### Log entry, films with (110) faces: minimum direct gap, ionisation energy and electron affinity

For this entry we calculated the minimum direct gap, ionisation energy and electron affinity of 7 films with (110) faces, using LDA as implemented in VASP. Before these calculations, all structures had been relaxed with PBEsol.

```
crystal,crystal structure,film,minimum direct gap (eV),ionisation energy (eV),electron affinity (eV)
SiS2(110),I-42d,7.8 Å,2.27,6.9,4.6
SiGeO4(110),C222_1,15.0 Å,3.98,8.6,4.7
SiO2(110),–,"11 Å, O at the surface",3.64,8.4,4.8
Ca2ZnN2(110),I4/mmm,10.0 Å,1.05,3.9,2.9
LiAsSe2(110),C2/m,5.4 Å,0.39,5.4,5.0
HfTiO4(110),Pmc2_1,10.7 Å,3.07,7.7,4.6
SnC(110),zinc blende,"3.6 Å, H-capped",3.29,5.2,2.3
```

Crystals with a larger minimum direct gap tend to have a higher ionisation energy as well, though this is a tendency and not a strict rule. An exception to watch for is SnC(110). Its minimum direct gap of 3.29 eV is above the 2.27 eV of SiS2(110), and still its ionisation energy (5.2 eV) is lower than that of SiS2(110) (6.9 eV). The 3 crystals that contain oxygen have a mean minimum direct gap of 3.56 eV. The others average 1.75 eV. Of all the entries, SiGeO4(110) has the largest minimum direct gap, at 3.98 eV, and LiAsSe2(110) has the smallest, at 0.39 eV.